### Mean nearest-neighbour distance, bulk modulus, elastic constant C44 and shear modulus for a set of crystals of four elements

The table below lists the mean nearest-neighbour distance, bulk modulus, elastic constant C44 and shear modulus of 8 crystals of four elements, as calculated with CHGNet 0.3.0+D3(BJ) in the chgnet package.

```
crystal,structure,mean nearest-neighbour distance (Å),bulk modulus (GPa),C44 (GPa),shear modulus (GPa)
CsKMnF4,I4mm,2.3326,37,8,14
RbKMnF4,I4mm,2.2827,43,9,16
KMnTlF4,I4mm,2.2597,43,6,13
MgZnSeS,P3m1,2.3818,56,7,10
ZnCdSeS,P3m1,2.4077,60,9,14
Li2TaSbO6,R3,1.9844,67,4,16
Li2TaAsO6,R3,1.9071,85,19,36
Sc3In3WO12,R3,2.0251,146,62,51
```

Crystals with a higher shear modulus are generally found to have a higher elastic constant C44 as well, although the trend is not followed in every case. Exceptions do occur. For Li2TaSbO6, a shear modulus of 16 GPa is found together with an elastic constant C44 of 4 GPa, and for CsKMnF4, a shear modulus of 14 GPa together with an elastic constant C44 of 8 GPa. Thus Li2TaSbO6 has the higher shear modulus, but its elastic constant C44 is lower.